## The mean nearest-neighbour distance and Fermi velocity of crystals of three elements

The following table contains the mean nearest-neighbour distance and Fermi velocity of 9 crystals of three elements. These values were obtained by calculation with PBE, run in CP2K.

```
crystal            mean nearest-neighbour distance (Å)  mean Fermi velocity (×10⁵ m/s)
ZrCrN2 (P-6m2)                                   2.137                            1.61
In2CO (R3m)                                      2.214                            3.70
TaVB2 (P-6m2)                                    2.164                            4.09
VWSi2 (Pmmm)                                     2.521                            5.13
NiIrSi2 (Pmm2)                                   2.376                            5.33
TaVSi2 (Pmmm)                                    2.548                            5.34
TaWMo2 (Heusler)                                 2.766                            7.07
LaMgHg2 (Heusler)                                3.237                            7.58
Zn2AuPd (Heusler)                                2.710                           11.01
```

A higher Fermi velocity was usually found in the crystals whose mean nearest-neighbour distance was larger. Compared with TaVB2, In2CO had a larger mean nearest-neighbour distance, 2.214 Å against 2.164 Å, and yet a lower Fermi velocity, 3.70 ×10⁵ m/s against 4.09 ×10⁵ m/s, contrary to the tendency.